Here I report calculated density and volume per atom for 13 elemental crystals. All values come from PBE+D3(BJ) calculations carried out in VASP 6.6.1.

```json
[
  {"crystal": "B (fcc)", "density (g/cm³)": 3.1, "volume per atom (Å³)": 5.7},
  {"crystal": "Ni (bcc)", "density (g/cm³)": 9.2, "volume per atom (Å³)": 10.6},
  {"crystal": "Si (bcc)", "density (g/cm³)": 3.4, "volume per atom (Å³)": 13.9},
  {"crystal": "Ga (fcc)", "density (g/cm³)": 6.5, "volume per atom (Å³)": 17.9},
  {"crystal": "Ta (P4_2/mnm)", "density (g/cm³)": 16.6, "volume per atom (Å³)": 18.1},
  {"crystal": "Si (P-3m1)", "density (g/cm³)": 2.3, "volume per atom (Å³)": 20.6},
  {"crystal": "N (P4_2/mnm)", "density (g/cm³)": 1.1, "volume per atom (Å³)": 20.9},
  {"crystal": "Hf (bcc)", "density (g/cm³)": 13.8, "volume per atom (Å³)": 21.5},
  {"crystal": "Ge (diamond)", "density (g/cm³)": 5.2, "volume per atom (Å³)": 23.1},
  {"crystal": "Sb (fcc)", "density (g/cm³)": 7.8, "volume per atom (Å³)": 26.0},
  {"crystal": "Sb (bcc)", "density (g/cm³)": 7.7, "volume per atom (Å³)": 26.2},
  {"crystal": "Ba (fcc)", "density (g/cm³)": 3.8, "volume per atom (Å³)": 60.5},
  {"crystal": "Rb (fcc)", "density (g/cm³)": 1.6, "volume per atom (Å³)": 86.1}
]
```

At the upper end of the volume per atom values lies Rb with 86.1 Å³. At the lower end lies B with 5.7 Å³. The density does not follow the volume per atom in any clear way here. The density follows from the mean atomic mass and the volume per atom: dividing the former, in u, by the latter, in Å³, and multiplying by 1.6605 yields g/cm³. Ga and Ta have nearly the same volume per atom (17.9 Å³ and 18.1 Å³) but clearly different densities (6.5 g/cm³ and 16.6 g/cm³).